For 9 crystals of space group P3m1 that contain oxygen we ran SCAN calculations in VASP. The table shows the resulting minimum direct gap, density, lattice parameter a and formation energy.

```
crystal   minimum direct gap (eV)  density (g/cm³)  a (Å)  formation energy (eV/atom)
LaAlO3                        3.3            5.337   3.50                       -3.09
La2YAlO6                      3.4            5.832   3.71                       -3.41
YAlO3                         3.8            4.517   3.31                       -3.36
La2YScO6                      4.1            5.878   3.75                       -3.76
LaScO3                        4.2            5.579   3.69                       -3.70
La2LuYO6                      4.6            7.208   3.77                       -3.80
LuYO3                         4.8            7.941   3.61                       -3.88
LaYO3                         4.9            6.151   3.79                       -3.84
LaLuO3                        4.9            8.404   3.73                       -3.84
```

If you compare pairs of crystals, the one with the larger minimum direct gap mostly has the lower formation energy. Not every pair follows this. For LaYO3 the minimum direct gap is 4.9 eV and the formation energy is -3.84 eV/atom. For LuYO3 they are 4.8 eV and -3.88 eV/atom. So the larger minimum direct gap here comes with the higher formation energy. The mean minimum direct gap is 3.5 eV for the 3 crystals that contain aluminium and 4.6 eV for all others.